### Computed values for crystals of the Cu3Au type: maximum zone-centre phonon frequency without LO shift, minimum optical phonon frequency and lattice parameter a

This table covers 8 crystals of the Cu3Au type. For each, the maximum zone-centre phonon frequency without LO shift, minimum optical phonon frequency and lattice parameter a were computed with EAM. LAMMPS was used.

| crystal | max. phonon at Γ, no LO shift (cm⁻¹) | min. optical phonon at Γ (cm⁻¹) | a (Å) |
|---|---|---|---|
| ZrNi3 | 307 | 130.37 | 3.71 |
| Al3Cu | 296 | 161.01 | 3.96 |
| Ni3Pt | 287 | 153.71 | 3.58 |
| Al3Ag | 273 | 133.45 | 4.06 |
| Al3Au | 263 | 117.60 | 4.07 |
| Ti3Ag | 261 | 142.66 | 4.16 |
| Ag3Pd | 186 | 117.09 | 4.03 |
| Ta3Ag | 169 | 93.43 | 4.16 |

Down one group, with all else kept, the lattice parameter a rises step by step: Al3Cu 3.96 Å, Al3Ag 4.06 Å, Al3Au 4.07 Å. Crystals with a larger lattice parameter a mostly have a lower maximum zone-centre phonon frequency without LO shift. This is a tendency, not a strict rule. Against this tendency, the maximum zone-centre phonon frequency without LO shift of Al3Au (263 cm⁻¹) is higher than that of Ag3Pd (186 cm⁻¹), although Al3Au has a larger lattice parameter a (4.07 Å against 4.03 Å). If only the 4 crystals that contain silver are taken, the mean lattice parameter a is 4.10 Å. For the others, the mean is 3.83 Å.